Using r2SCAN as implemented in the unnamed plane-wave code, the band gap and bulk modulus of 9 crystals that contain potassium were calculated. The results are shown below.

\begin{tabular}{lrrr}
\hline
crystal & structure & band gap (eV) & bulk modulus (GPa) \\
\hline
K3Ta2NbO9 & P4/mmm & 2.0 & 204.51 \\
KLaZr2O6 & P4/mmm & 3.6 & 169.08 \\
KTiS2 & P-3m1 & 0.0 & 61.22 \\
KNa2AgO2 & I4mm & 2.2 & 42.59 \\
KBi2 & cubic Laves & 0.0 & 32.05 \\
K2GeSnSb2 & P3m1 & 0.3 & 25.79 \\
K2ZnCdBi2 & P-6m2 & 0.0 & 21.15 \\
K2WCl6 & Fm-3m & 0.0 & 17.61 \\
Cs2Rb3KBr6 & Cmmm & 4.9 & 16.60 \\
\hline
\end{tabular}

For the 3 crystals in the table that contain oxygen, the mean band gap comes to 2.6 eV. The remaining crystals have a mean of 0.9 eV. The bulk modulus does not follow the band gap in any clear way here.